**Crystals of space group I-4m2: volume per atom and minimum optical phonon frequency**

Listed below are 6 crystals of space group I-4m2 with their volume per atom and minimum optical phonon frequency. These are calculated values, obtained with PBE+D3(BJ) in VASP 6.6.1.

```
crystal   volume per atom (Å³)  min. optical phonon at Γ (cm⁻¹)
Ti2SiO2                 15.675                              -75
Si2CO2                  10.742                              266
Pb2CO2                  16.544                               27
Sn2CO2                  14.564                               89
Al3SbAs2                24.787                               68
Ge2CO2                  12.162                              162
```

There is a general tendency for the minimum optical phonon frequency to be lower where the volume per atom is larger. An exception can be seen in Al3SbAs2, whose volume per atom (24.787 Å³) is larger than that of Ti2SiO2 (15.675 Å³), while its minimum optical phonon frequency (68 cm⁻¹) is higher than that of Ti2SiO2 (-75 cm⁻¹).

The volume per atom is largest for Al3SbAs2 and smallest for Si2CO2, at 24.787 Å³ and 10.742 Å³. Down the group, the volume per atom becomes larger at each step, as the series Si2CO2 10.742 Å³, Ge2CO2 12.162 Å³, Sn2CO2 14.564 Å³, Pb2CO2 16.544 Å³ shows. In the table of phonon frequencies, a negative value should be read as an imaginary frequency. It indicates that the structure is not stable in this form.